### Table of densities of states near the Fermi level for crystals that contain titanium

In this exercise we work with 9 crystals that contain titanium, whose densities of states near the Fermi level were computed at the AM05 level in SIESTA 5.4.2. Structural relaxation was not part of these runs: it had been done before with PBEsol. Mean atomic masses need no calculation of this kind, since they follow from the formula.

| crystal | structure | mean atomic mass (u) | DOS within 0.2 eV of the Fermi level (states/eV per atom) |
|---|---|---|---|
| TiCrC2 | R-3m | 31.0 | 0.47 |
| HfTiSi4 | F222 | 56.4 | 0.33 |
| TiSi2 | Fddd | 34.7 | 0.36 |
| HfTi2N3 | I4/mmm | 52.7 | 0.35 |
| MgTiH3 | Cmcm | 15.0 | 0.33 |
| TiNbPb2O6 | P4/mmm | 65.1 | 0.23 |
| TiNbCo6 | P-6m2 | 61.8 | 1.26 |
| TiMoGe | P-62m | 72.1 | 0.87 |
| HfTi4CN4 | R3m | 43.8 | 0.36 |

Comparing mean atomic mass with density of states near the Fermi level row by row, no consistent pattern appears. At the top of the range stands TiNbCo6, with a density of states near the Fermi level of 1.26 states/eV per atom. At the bottom stands TiNbPb2O6, with 0.23 states/eV per atom.